Point defects in crystals that contain iridium, calculated substitution energy, change in volume per atom and distance to the site's neighbours

The substitution energy, change in volume per atom and distance to the site's neighbours of 17 point defects in crystals that contain iridium in this table come from PET-OMat-S calculations in UPET 0.3.1.

| crystal | crystal structure | defect | substitution energy (eV) | change in volume (%) | mean distance to neighbours (Å) |
|---|---|---|---|---|---|
| IrSbS | Pmn2_1 | B-doped, cell of 24 atoms | 2.90 | -1.24 | 2.423 |
| CoPdIr2Si8 | Cmmm | Cu-doped, cell of 24 atoms | 1.87 | -0.93 | 2.445 |
| LaGa2PtIr | Cmme | Cu-doped, cell of 30 atoms | 1.49 | -0.79 | 2.491 |
| Ir4SiGe3 | R3 | Sb-doped, cell of 32 atoms | 1.39 | 2.41 | 2.924 |
| V3Ir | Pm-3n | Fe-doped, cell of 32 atoms | 1.37 | -1.03 | 2.627 |
| Zr2PtIr3Si4 | P-4m2 | Ti-doped, cell of 30 atoms | 1.13 | -0.50 | 3.117 |
| SrIr2 | cubic Laves | Ru-doped, cell of 24 atoms | 0.86 | 0.98 | 2.735 |
| YIr2Si2 | I4/mmm | Ge-doped, cell of 25 atoms | 0.84 | 0.74 | 2.480 |
| YIr2 | cubic Laves | Co-doped, cell of 24 atoms | 0.77 | -1.10 | 2.611 |
| Al4CoCu2Ir | Cmm2 | Fe-doped, cell of 32 atoms | 0.75 | 0.03 | 2.658 |
| Pt3IrSi4 | Pm | Ni-doped, cell of 32 atoms | 0.68 | -0.88 | 2.606 |
| Mn2IrGe | F-43m | As-doped, cell of 32 atoms | 0.66 | 0.15 | 2.545 |
| Ir3W | P6_3/mmc | Co-doped, cell of 24 atoms | 0.41 | -0.97 | 2.717 |
| Ga3In5Ir4 | P-43m | Sn-doped, cell of 24 atoms | -0.04 | 1.32 | 2.739 |
| Al4Co2NiIr | P4/mmm | Pd-doped, cell of 32 atoms | -0.25 | 1.35 | 2.716 |
| Ir2SbAsS2 | P2_1 | Si-doped, cell of 24 atoms | -0.31 | -2.12 | 2.404 |
| Al4CuIr | R-3m | Pt-doped, cell of 24 atoms | -0.51 | 0.21 | 2.563 |

In this table the substitution energy and the change in volume per atom show no clear relation. Of all crystals here, B-doped IrSbS has the highest substitution energy and Pt-doped Al4CuIr the lowest.

Sb-doped Ir4SiGe3 and Fe-doped V3Ir have nearly the same substitution energy, 1.39 eV and 1.37 eV, but their change in volume per atom differs clearly: 2.41 % against -1.03 %. Averaged over the 3 crystals that contain aluminium, the substitution energy is 0.00 eV. The remaining crystals average 1.00 eV. Neutral defects only. Atoms are exchanged with the pure elements.